Calculations with GFN1-xTB, performed in tblite, provide the minimum optical phonon frequency, volume per atom and maximum zone-centre phonon frequency without LO shift of the 13 crystals of three elements gathered in the following table. The mean atomic mass is not a result of the calculations but follows directly from the chemical formula.

| crystal | min. optical phonon at Γ (cm⁻¹) | volume per atom (Å³) | max. phonon at Γ, no LO shift (cm⁻¹) | mean atomic mass (u) |
|---|---|---|---|---|
| B6SbN5 (Cm) | 123.42 | 7.84 | 1060.0 | 21.4 |
| GeSnC14 (P-42m) | 183.36 | 7.30 | 1298.5 | 22.5 |
| V3CN2 (C2/m) | 92.09 | 8.43 | 511.5 | 32.1 |
| ZrTi5N6 (C2/m) | 124.89 | 9.27 | 475.9 | 34.6 |
| Al5In2P7 (R3m) | 32.65 | 22.86 | 407.5 | 41.5 |
| Al2Ga3P5 (R3m) | 51.56 | 22.02 | 403.9 | 41.8 |
| Al8As5P3 (Amm2) | 56.18 | 21.51 | 411.2 | 42.7 |
| HfGa4O8 (C2/m) | -35.17 | 12.19 | 653.4 | 45.0 |
| Al5In3P8 (Cm) | 43.37 | 23.18 | 405.4 | 45.4 |
| Si4GeSn (I-4m2) | 56.05 | 23.78 | 454.8 | 50.6 |
| CdAg6Cl8 (Fm-3m) | 21.42 | 22.46 | 236.1 | 69.5 |
| SiGe2Sn (I-42d) | 40.56 | 25.19 | 355.3 | 73.0 |
| In3As2P (Pmm2) | 13.38 | 27.52 | 335.9 | 87.5 |

In most cases, a crystal with a larger volume per atom than another also has a higher mean atomic mass. Not every pair follows this pattern. Although Al5In2P7 has a larger volume per atom than HfGa4O8, 22.86 Å³ versus 12.19 Å³, its mean atomic mass of 41.5 u is lower than that of HfGa4O8, which is 45.0 u. The comparison of Al5In3P8 with CdAg6Cl8 gives a further case of this kind. With a volume per atom of 23.18 Å³, Al5In3P8 lies above CdAg6Cl8 at 22.46 Å³, and still its mean atomic mass (45.4 u) is lower than that of CdAg6Cl8 (69.5 u). Consider Al5In2P7 and CdAg6Cl8: their volumes per atom nearly coincide (22.86 Å³ and 22.46 Å³), whereas the mean atomic mass is 41.5 u for the former and 69.5 u for the latter.

Some of the phonon frequencies listed in the table are negative. By the usual convention these are imaginary frequencies, and their presence shows that the structure, as given, is not stable.